# Crystals of four elements and their calculated bulk modulus and density

What follows is a table of 11 crystals of four elements together with their bulk modulus and density, each value calculated with MACE-MPA-0 in MACE.

| crystal | bulk modulus (GPa) | density (g/cm³) |
|---|---|---|
| CoNiW8Si2 (P422) | 318.60 | 16.074 |
| ZrHf2TiN4 (Cm) | 263.81 | 10.096 |
| Zr2NiPtSn2 (R3m) | 134.26 | 9.048 |
| ZrHfSi2Ge2 (C2) | 128.78 | 7.665 |
| SrZr2PbO6 (Fm-3m) | 158.93 | 6.410 |
| LaTlSeS (R3m) | 36.06 | 5.992 |
| In4SbAsP2 (I-42m) | 54.48 | 5.049 |
| MnAsPO6 (P312) | 144.17 | 4.564 |
| RbKNb2O6 (P4mm) | 41.72 | 4.024 |
| Sc2SiSnO7 (Cm) | 117.40 | 3.960 |
| Al2Ga3AsP4 (Cm) | 85.34 | 3.593 |

For most pairs of crystals in the table, the one whose density is higher also has the higher bulk modulus. One exception is LaTlSeS compared with Sc2SiSnO7. Although the density of LaTlSeS is higher, at 5.992 g/cm³ against 3.960 g/cm³, its bulk modulus of 36.06 GPa is lower than the 117.40 GPa of Sc2SiSnO7.